The transverse speed of sound, elastic constant C11, elastic constant C33 and formation energy of 14 crystals of space group R3m that contain antimony were calculated with SevenNet-0, using SevenNet, and are collected in the table.

```
crystal      transverse speed of sound (km/s)  C11 (GPa)  C33 (GPa)  formation energy (eV/atom)
Ti2FeCoSb2                               2.34        178     156.88                       −0.59
Al5SbP2N2                                2.72         98     154.65                       −0.49
MgZrNi2Sb2                               2.15        146     135.59                       −0.59
Al5SbAs2P2                               3.07        117     129.49                       −0.46
Al7Sb2As2P3                              2.75        109     111.91                       −0.43
Ga5SbAs2P2                               2.27         92     108.23                       −0.31
In7Ni4Sb                                 1.57        102     100.25                       −0.17
Al2In2SbAs3                              2.07         77      89.07                       −0.28
AlGaSbAs                                 2.11         75      87.37                       −0.26
SrZrNi2Sb2                               1.98        112      76.77                       −0.71
In7Sb2P5                                 1.79         68      74.16                       −0.15
AlGa2InSb4                               1.69         60      64.53                       −0.14
In4Sb2AsP                                1.54         55      62.85                       −0.14
In7Au4Sb                                 0.80         56      56.58                       −0.22
```

The 6 crystals that contain indium have a mean formation energy of −0.18 eV/atom, the others one of −0.48 eV/atom. The data show a tendency for the formation energy to be lower in crystals whose elastic constant C11 is higher. Comparing In7Ni4Sb with Al2In2SbAs3 gives a counterexample. The elastic constant C11 of In7Ni4Sb (102 GPa) exceeds that of Al2In2SbAs3 (77 GPa), while the formation energy of In7Ni4Sb (−0.17 eV/atom) is higher than that of Al2In2SbAs3 (−0.28 eV/atom).